Films that contain manganese: net spin moment per atom, work function and mean nearest-neighbour distance

This brief covers 13 films that contain manganese. Their net spin moment per atom, work function and mean nearest-neighbour distance were calculated with PBE, run in the unnamed code.

```
crystal            crystal structure                     film  net moment per atom (μB)  work function (eV)  mean nearest-neighbour distance (Å)
MnFe2Co(010)                    Imm2                    4.0 Å                       2.6                4.59                               2.3781
MnFe6Co(010)                       –   8 Å, Mn at the surface                       2.5                4.70                               2.4304
MnFeNi(110)                     I4mm                    3.5 Å                       2.5                4.39                               2.4225
MnFe2Co3(110)                      –  12 Å, Mn at the surface                       2.3                4.63                               2.4198
Mn2AlGa(110)                    Pmmm                    6.5 Å                       1.4                4.55                               2.6175
MnAl2Ni(110)                  P4/mmm                    4.0 Å                       0.8                4.52                               2.4928
Mn2AlB2(100)                    Cmmm                    5.8 Å                       0.8                4.48                               2.0068
Mn3Fe3Ge8Sn4(100)                  –   9 Å, Sn at the surface                       0.6                4.22                               2.5310
MnNiTeSe(11-20)                 P3m1                    5.8 Å                       0.6                4.92                               2.4354
Mn2Ru3(001)                     Immm                   19.9 Å                       0.6                4.30                               2.5824
Hf5Mn2Al3(11-20)                   –   8 Å, Mn at the surface                       0.5                3.35                               2.7087
NbMnGe4(100)                       –   8 Å, Ge at the surface                       0.4                4.45                               2.6358
Ti2MnCo(110)                  P4/mmm                    6.3 Å                       0.3                4.34                               2.5170
```

Where the net spin moment per atom is larger, the mean nearest-neighbour distance is mostly smaller. Compare MnFe6Co(010) with Mn2AlB2(100): the net spin moment per atom is 2.5 μB against 0.8 μB, so larger for MnFe6Co(010), while the mean nearest-neighbour distance of MnFe6Co(010) is larger, 2.4304 Å against 2.0068 Å.